**Point defects in crystals that contain fluorine: maximum shift of a host atom and defect formation energy**

Calculated values of maximum shift of a host atom and defect formation energy for 16 point defects in crystals that contain fluorine follow. Method: SevenNet-l3i5. Program: SevenNet.

| crystal | crystal structure | defect | max. shift of a host atom (Å) | defect formation energy (eV) |
|---|---|---|---|---|
| KAlF4 | P4/mbm | Al vacancy, cell of 23 atoms | 1.256 | 15.95 |
| Mg3CdF8 | Pmmm | Mg vacancy (site 3 of 3), cell of 35 atoms | 0.327 | 11.80 |
| BaClF | P4/nmm | Ba vacancy, cell of 23 atoms | 0.280 | 9.99 |
| CaClF | P6_3/mmc | F vacancy, cell of 23 atoms | 0.186 | 5.69 |
| PbClF | P4/nmm | Pb vacancy, cell of 23 atoms | 0.272 | 5.23 |
| Cs2CdHgF6 | Fm-3m | Cs vacancy, cell of 29 atoms | 0.129 | 4.90 |
| CsCaF3 | cubic perovskite | Cs vacancy, cell of 34 atoms | 0.122 | 4.64 |
| CaCdF4 | R-3m | Cd interstitial, cell of 25 atoms | 2.274 | 3.10 |
| ZnF2 | P4_2/mnm | O interstitial, cell of 25 atoms | 1.436 | 2.98 |
| SrF2 | fluorite | Li interstitial, cell of 25 atoms | 0.177 | 1.63 |
| AlGaF6 | R-3 | F interstitial, cell of 33 atoms | 0.213 | 1.56 |
| AlF3 | ReO3 type | F interstitial, cell of 33 atoms | 0.055 | 1.20 |
| Ta2O2F3 | C2/c | Ta vacancy, cell of 27 atoms | 0.504 | -0.05 |
| Ca3PbF8 | P4/mmm | F interstitial, cell of 25 atoms | 1.436 | -0.81 |
| CaCuF4 | I4/mcm | Ca-on-Cu antisite, cell of 24 atoms | 0.210 | -6.36 |
| Na3ZrF8 | Cmcm | Zr-on-Na antisite (site 2 of 2), cell of 24 atoms | 0.884 | -7.16 |

Sorting by the defect formation energy gives no recognizable order in the maximum shift of a host atom. For the Cd interstitial in CaCdF4 the maximum shift of a host atom is 2.274 Å, the largest maximum shift of a host atom listed. For the F interstitial in AlF3 it is 0.055 Å, the smallest maximum shift of a host atom listed. The defects considered are neutral, and atoms are exchanged with the pure elements.